# Distance to the site's neighbours and change in volume per atom of point defects in crystals that contain bismuth

None of the values below were measured. The distance to the site's neighbours and change in volume per atom of these 9 point defects in crystals that contain bismuth were calculated with r2SCAN+rVV10 in VASP.

| crystal | crystal structure | defect | mean distance to neighbours (Å) | change in volume (%) |
|---|---|---|---|---|
| GaGe2BiTe5 | P3m1 | 20% Br | 3.278 | 2.179 |
| GeBi2Te4 | R-3m | 25% Hg | 3.214 | -2.060 |
| Bi | R-3m | 3.12% Pb | 3.102 | 0.053 |
| ScGeBiTe4 | R3m | Sb-doped, cell of 28 atoms | 3.086 | 1.876 |
| BiI | C2/m | 25% Te | 2.954 | -4.256 |
| GeBi3SbTe7 | P3m1 | 14.3% As | 2.850 | -6.146 |
| GeBi2Se4 | R3m | Sb-doped, cell of 28 atoms | 2.717 | 1.560 |
| Bi2SeO5 | Aem2 | Hf-doped, cell of 32 atoms | 2.064 | -2.901 |
| MgBi2O6 | P4_2/mnm | 25% As | 1.858 | -6.906 |

Looking at distance to the site's neighbours alone, GaGe2BiTe5 with 20% Br leads with 3.278 Å, and MgBi2O6 with 25% As trails with 1.858 Å. Where the change in volume per atom is larger, the distance to the site's neighbours is mostly larger too. Not every pair fits. With a change in volume per atom of 1.876 %, Sb-doped ScGeBiTe4 is ahead of GeBi2Te4 with 25% Hg at -2.060 %, but its distance to the site's neighbours of 3.086 Å is smaller than the 3.214 Å of GeBi2Te4 with 25% Hg. Sb-doped GeBi2Se4 and BiI with 25% Te break the pattern too: Sb-doped GeBi2Se4 has the larger change in volume per atom of the two (1.560 % against -4.256 %), yet its distance to the site's neighbours of 2.717 Å is smaller than the 2.954 Å of BiI with 25% Te. For distance to the site's neighbours, the 4 crystals that contain tellurium average 3.107 Å, against 2.539 Å for the others.